Point defects in crystals that contain nitrogen and their distance to the site's neighbours and change in volume per atom

The distance to the site's neighbours and change in volume per atom of 6 point defects in crystals that contain nitrogen follow. They were calculated with Quantum ESPRESSO, using vdW-DF3-opt1.

| crystal | crystal structure | defect | mean distance to neighbours (Å) | change in volume (%) |
|---|---|---|---|---|
| Ge3N4 | P6_3/m | 16.7% Ag | 2.07 | 0.44 |
| NbN | NiAs type | B-doped, cell of 36 atoms | 2.21 | 0.67 |
| YN | rock salt | Se-doped, cell of 54 atoms | 2.64 | 2.02 |
| InN | wurtzite | Ru-doped, cell of 48 atoms | 1.96 | -0.45 |
| Al4Ga2P3N3 | P3m1 | In-doped, cell of 48 atoms | 2.43 | 0.98 |
| CaPdBN | P4/nmm | O-doped, cell of 32 atoms | 1.38 | -0.51 |

Sorted by change in volume per atom, the crystals stand in the same order as sorted by distance to the site's neighbours. There is no exception. The distance to the site's neighbours is largest for Se-doped YN, 2.64 Å, and smallest for O-doped CaPdBN, 1.38 Å.